## Summary of formation energy, mean nearest-neighbour distance and density for crystals that contain germanium

For 11 crystals that contain germanium, the formation energy, mean nearest-neighbour distance and density were calculated with r2SCAN, using the unnamed plane-wave code, and are summarised in the table. The mean atomic mass is not a result of the calculations but follows from the formula.

| crystal | mean atomic mass (u) | formation energy (eV/atom) | mean nearest-neighbour distance (Å) | density (g/cm³) |
|---|---|---|---|---|
| Ge2SnC3 (Imm2) | 50.0 | 0.48 | 2.005 | 6.292 |
| TiSi2GeSn2C2 (P3m1) | 54.8 | 0.53 | 2.199 | 4.873 |
| Si5Ge7Sn2 (Imm2) | 63.3 | 0.05 | 2.426 | 4.527 |
| Pd2Si3Ge (F222) | 61.6 | 0.10 | 2.442 | 6.646 |
| Pt6SiGe2 (P-6) | 149.3 | -0.45 | 2.464 | 16.310 |
| Ge11Sn3 (Cm) | 82.5 | 0.04 | 2.497 | 5.412 |
| Si2Ge3Sn3 (Fmm2) | 78.8 | 0.08 | 2.510 | 4.957 |
| GaRu3Ge2 (P6_3/mmc) | 86.4 | 0.02 | 2.562 | 8.622 |
| TaSiGe (F222) | 93.9 | -0.26 | 2.567 | 10.128 |
| CrWSi2Ge2 (Amm2) | 72.9 | 0.00 | 2.567 | 8.943 |
| TaW2Ge6 (C222) | 109.4 | 0.08 | 2.633 | 11.809 |

A higher density mostly goes with a higher mean atomic mass. An exception is seen for Ge2SnC3 and Si5Ge7Sn2: Ge2SnC3 has the higher density of the two (6.292 g/cm³ against 4.527 g/cm³), yet its mean atomic mass is lower (50.0 u against 63.3 u). Since density equals mean atomic mass over volume per atom, the larger volume per atom of Si5Ge7Sn2 (23.220 Å³, compared with 13.195 Å³ for Ge2SnC3) makes it the less dense crystal, even though its atoms are heavier. Likewise, the tendency is not followed by Pd2Si3Ge and Si2Ge3Sn3. A higher density is found for Pd2Si3Ge than for Si2Ge3Sn3 (6.646 g/cm³ and 4.957 g/cm³, respectively), while the mean atomic mass of Pd2Si3Ge, at 61.6 u, is lower than that of Si2Ge3Sn3, at 78.8 u. For Si2Ge3Sn3, heavier atoms are found than for Pd2Si3Ge, yet a lower density. More room is taken up per atom in Si2Ge3Sn3, 26.389 Å³ against 15.398 Å³, which fully explains this because density is mean atomic mass over volume per atom. If the table is divided, the 5 crystals that contain tin give a mean density of 5.212 g/cm³, and the others give 10.410 g/cm³. At the ends of the range of the density stand Pt6SiGe2 (16.310 g/cm³) and Si5Ge7Sn2 (4.527 g/cm³).